# Calculated distance to the site's neighbours and change in volume per atom of point defects in crystals that contain oxygen

The table below lists the calculated distance to the site's neighbours and change in volume per atom of 8 point defects in crystals that contain oxygen. All values were obtained with PET-OMat-S in UPET 0.3.1.

| crystal | crystal structure | defect | mean distance to neighbours (Å) | change in volume (%) |
|---|---|---|---|---|
| Ba2I2O | Ibam | 12.5% Te | 3.8338 | -0.67 |
| MgZn2O3 | Cm | Cd-doped, cell of 36 atoms | 2.1979 | 1.82 |
| Ga2O3 | C2/m | 8.33% Ni | 2.0673 | 0.31 |
| WO3 | ReO3 type | F-doped, cell of 32 atoms | 2.0255 | 0.69 |
| TiO2 | Pbcn | 12.5% Nb | 2.0235 | 2.04 |
| SrTiO3 | cubic perovskite | Pt-doped, cell of 40 atoms | 2.0037 | 0.44 |
| ZnO | P4_2/mnm | 12.5% Cu | 2.0034 | -0.42 |
| BeO | P4_2/mnm | 12.5% N | 1.6962 | 1.66 |

Comparing the change in volume per atom with the distance to the site's neighbours across the table reveals no consistent pattern. Among these crystals, TiO2 with 12.5% Nb has the largest change in volume per atom (2.04 %), while Ba2I2O with 12.5% Te has the smallest (-0.67 %).